Calculations with PET-OMat-S in UPET supply the shear modulus and mean nearest-neighbour distance of 13 crystals of four elements, which the following table sets side by side. Unlike the other columns, the mean atomic mass needs no calculation beyond the formula itself.

```
crystal,shear modulus (GPa),mean nearest-neighbour distance (Å),mean atomic mass (u)
MgCd5Te5Se (Cm),13,2.774,108.6
MgHf2IN3 (P4/mmm),60,2.293,78.6
Mn2InNi4Sb (R-3m),29,2.591,72.7
NiPdSiGe (P4mm),44,2.398,66.5
Y2MnNiPb2 (P-4m2),30,2.888,117.6
MnFeNi2Ge2 (P-6m2),51,2.421,62.2
PrMnSO2 (P4/mmm),54,2.247,52.0
Sr2NbAlO6 (P4/mmm),105,2.103,39.1
Fe4Sb3AsS4 (P1),87,2.301,66.0
SrAlGaSe4 (P4/nbm),16,2.550,71.5
HfZnGa2N4 (I-42m),66,2.005,54.9
Ba2Mg3Zr2Co2 (P2/m),20,2.830,72.0
Ta6VSiC4 (P-6m2),94,2.294,101.1
```

- The shear modulus ranges from 13 GPa for MgCd5Te5Se up to 105 GPa for Sr2NbAlO6.
- The table shows an opposing tendency: a larger mean nearest-neighbour distance usually goes with a lower shear modulus.
- The trend does not hold for Y2MnNiPb2 and SrAlGaSe4. The mean nearest-neighbour distance of Y2MnNiPb2 (2.888 Å) exceeds that of SrAlGaSe4 (2.550 Å), while the shear modulus of Y2MnNiPb2 (30 GPa) is higher than the 16 GPa of SrAlGaSe4.
- Among the crystals, 3 contain magnesium. Their mean shear modulus is 31 GPa, against 58 GPa for all the others.